Overview of the formation energy, volume per atom, density of states near the Fermi level and density of crystals of space group Im-3m

The following table contains calculated formation energy, volume per atom, density of states near the Fermi level and density for 11 crystals of space group Im-3m. The calculations were done with PBEsol in GPAW 26.7.0.

| crystal | formation energy (eV/atom) | volume per atom (Å³) | DOS within 0.2 eV of the Fermi level (states/eV per atom) | density (g/cm³) |
|---|---|---|---|---|
| Hg4Pt | -0.148 | 24.3 | 0.21 | 13.6 |
| Y3ScCu4 | -0.230 | 19.2 | 0.64 | 6.1 |
| WMo7 | -0.008 | 15.4 | 0.56 | 11.6 |
| ZrGa3Ir4 | -0.499 | 14.7 | 0.62 | 15.1 |
| Ti3AlRh4 | -0.819 | 14.2 | 1.19 | 8.5 |
| Ti3AlNi4 | -0.436 | 12.8 | 1.15 | 6.6 |
| Ti3AlCo4 | -0.488 | 12.4 | 0.85 | 6.8 |
| Ti3Ni5 | -0.315 | 12.3 | 1.16 | 7.4 |
| Ti3Co5 | -0.274 | 11.9 | 1.50 | 7.6 |
| Fe7Ru | 0.070 | 11.5 | 1.03 | 8.9 |
| Co3Cu5 | 0.253 | 11.1 | 1.03 | 9.3 |

In this set, the volume per atom is largest for Hg4Pt and smallest for Co3Cu5. The volume per atom and the density of states near the Fermi level mostly move in opposite directions in this table: a larger volume per atom usually goes with a lower density of states near the Fermi level. For Ti3AlRh4 and Fe7Ru, the trend is reversed: Ti3AlRh4 has the larger volume per atom of the two (14.2 Å³ and 11.5 Å³), but the density of states near the Fermi level of Ti3AlRh4 (1.19 states/eV per atom) is higher than that of Fe7Ru (1.03 states/eV per atom). The 3 crystals that contain cobalt have a mean volume per atom of 11.8 Å³, compared with 15.6 Å³ for the others.